Below are 6 crystals of space group Cm with their densities of states near the Fermi level. We computed them with PBEsol, using GPAW 26.7.0. All crystal structures had been relaxed with PBE+D3(BJ) before these calculations. The column with mean atomic mass needs no calculation. The formula fixes it.

| crystal | DOS within 0.2 eV of the Fermi level (states/eV per atom) | mean atomic mass (u) |
|---|---|---|
| ZrHf2Te3Se3 | 0.22 | 119 |
| SrZrC2I2 | 0.35 | 76 |
| NbWS4 | 0.45 | 67 |
| NbWSe2S2 | 0.49 | 83 |
| Ta2WS6 | 0.52 | 82 |
| TaNbSe2S2 | 0.68 | 83 |

The density of states near the Fermi level is highest for TaNbSe2S2, with 0.68 states/eV per atom, and lowest for ZrHf2Te3Se3, with 0.22 states/eV per atom. The density of states near the Fermi level and the mean atomic mass show no clear relation in this table. Crystals that contain niobium (3 of them) average 0.54 states/eV per atom in density of states near the Fermi level, the rest 0.36 states/eV per atom. Some of these crystals exist only on paper. The calculations do not show whether they can all be made.